Calculated mean nearest-neighbour distance and density for crystals that contain copper

We calculated mean nearest-neighbour distance and density for 13 crystals that contain copper with PBEsol, using VASP 6.6.1, and put the results in the table below.

| crystal | structure | mean nearest-neighbour distance (Å) | density (g/cm³) |
|---|---|---|---|
| CuCSN | R3m | 1.4684 | 3.033 |
| Al2Cu2SeS3 | C2 | 2.2851 | 3.928 |
| Al7CoCu4 | Cmm2 | 2.4084 | 5.031 |
| GaCuSe2 | R-3m | 2.3234 | 5.394 |
| FeCuSO | Cm | 1.9961 | 5.439 |
| CuBr | wurtzite | 2.4141 | 5.457 |
| ZrZnCu2Se4 | I-4 | 2.4239 | 5.516 |
| Cu3BiTe4 | Fmm2 | 2.5835 | 6.782 |
| Al5Ni2CuRu2 | P2/m | 2.5110 | 6.841 |
| La4AlCuO8 | C2/m | 2.0881 | 6.877 |
| Co5CuTe8 | F-43m | 2.4591 | 7.977 |
| AlCuAg2 | I-4m2 | 2.7256 | 8.584 |
| Ni2Cu3Ag | Amm2 | 2.4949 | 9.697 |

Roughly speaking, crystals with a higher density tend to have a larger mean nearest-neighbour distance too. La4AlCuO8 and CuBr don't follow the trend. The density of La4AlCuO8 is 6.877 g/cm³, that of CuBr 5.457 g/cm³, yet La4AlCuO8 has the smaller mean nearest-neighbour distance: 2.0881 Å against 2.4141 Å. Compare Co5CuTe8 with Cu3BiTe4 as well: Co5CuTe8 has a higher density, 7.977 g/cm³ against 6.782 g/cm³, and still its mean nearest-neighbour distance of 2.4591 Å is smaller than the 2.5835 Å we get for Cu3BiTe4. The largest mean nearest-neighbour distance in the table belongs to AlCuAg2, at 2.7256 Å, and the smallest to CuCSN, at 1.4684 Å.